# Notes on densities of states near the Fermi level of crystals that contain strontium

The table below lists the densities of states near the Fermi level of 13 crystals that contain strontium, which I calculated with PBE in SIESTA. I did not relax the structures with the method used for these numbers. They were relaxed with PBEsol first. The mean atomic mass needs no calculation beyond the formula itself.

```
crystal                    DOS within 0.2 eV of the Fermi level (states/eV per atom)  mean atomic mass (u)
SrAg2 (Imma)                                                                   0.351                 101.1
SrLaPd4As4 (C2/m)                                                              0.373                  95.2
SrCdOsO4 (I4mm)                                                                0.377                  64.9
SrRu2PbO6 (Amm2)                                                               0.548                  59.3
BaSrHfNbO6 (F-43m)                                                             0.215                  59.2
SrCaW2O6 (P4/mmm)                                                              0.306                  59.1
BaSrSi4 (I-4m2)                                                                0.290                  56.2
BaSrNb2O6 (P4/mmm)                                                             0.241                  50.7
SrVP2 (I4/mmm)                                                                 0.566                  50.1
SrRuO3 (Imma)                                                                  0.411                  47.3
SrNbO3 (cubic perovskite)                                                      0.234                  45.7
BaSrV2O6 (Fm-3m)                                                               0.330                  42.3
Sr2CrO4 (I4/mmm)                                                               0.367                  41.6
```

I get the highest density of states near the Fermi level for SrVP2, at 0.566 states/eV per atom, and the lowest density of states near the Fermi level for BaSrHfNbO6, at 0.215 states/eV per atom. There is no clear tendency linking mean atomic mass and density of states near the Fermi level among these entries.

Similar mean atomic mass does not mean similar density of states near the Fermi level here: SrRu2PbO6 (59.3 u, 0.548 states/eV per atom) and BaSrHfNbO6 (59.2 u, 0.215 states/eV per atom). I split the table: the 3 crystals that contain niobium average 0.230 states/eV per atom in density of states near the Fermi level, the remaining ones 0.392 states/eV per atom.

These are calculated results only. They do not show whether all the crystals can be made, and some have never existed except on paper.